## Results for crystals that contain potassium: density of states near the Fermi level, density and band gap

This table holds calculated density of states near the Fermi level, density and band gap for 10 crystals that contain potassium. The calculations used PBE and were run in SIESTA 5.4.2. Mean atomic masses are taken from the formulas and are not calculated results.

```
crystal	DOS within 0.2 eV of the Fermi level (states/eV per atom)	density (g/cm³)	band gap (eV)	mean atomic mass (u)
KCoF3 (cubic perovskite)	0.98	3.8	0.00	31.0
K2CoAgF6 (Fm-3m)	0.98	3.8	0.00	35.9
KLi6Sc (R-3m)	0.92	1.0	0.00	15.7
KFeF3 (cubic perovskite)	0.86	3.5	0.00	30.4
KVO2 (P4/mmm)	0.62	3.9	0.00	30.5
KLaIrO4 (I4mm)	0.57	7.3	0.00	62.0
KTaSe3 (cubic perovskite)	0.44	5.6	0.00	91.4
KTaS3 (cubic perovskite)	0.37	4.6	0.00	63.2
K2InTl (F-43m)	0.26	4.8	0.00	99.3
K2AuPCl6 (Fm-3m)	0.06	3.2	0.00	51.9
```

Where the density is higher, the mean atomic mass is mostly higher too. The tendency does not hold for KVO2 and K2AuPCl6. With 3.9 g/cm³ against 3.2 g/cm³, KVO2 has the higher density, but its mean atomic mass, 30.5 u, is lower than that of K2AuPCl6, 51.9 u.

More room per atom makes K2AuPCl6 the less dense crystal. With 27.05 Å³ against 13.12 Å³ for KVO2, the volume outweighs the heavier atoms of K2AuPCl6. The same kind of exception appears when I compare KLaIrO4 with K2InTl. The density of KLaIrO4 is 7.3 g/cm³ and that of K2InTl is 4.8 g/cm³, so KLaIrO4 has the higher density. Even so, the mean atomic mass of KLaIrO4 (62.0 u) is lower than that of K2InTl (99.3 u). K2InTl is the less dense of the two even though its atoms are heavier. They take up more room, 34.47 Å³ per atom against 14.21 Å³ for KLaIrO4, and this is what decides it.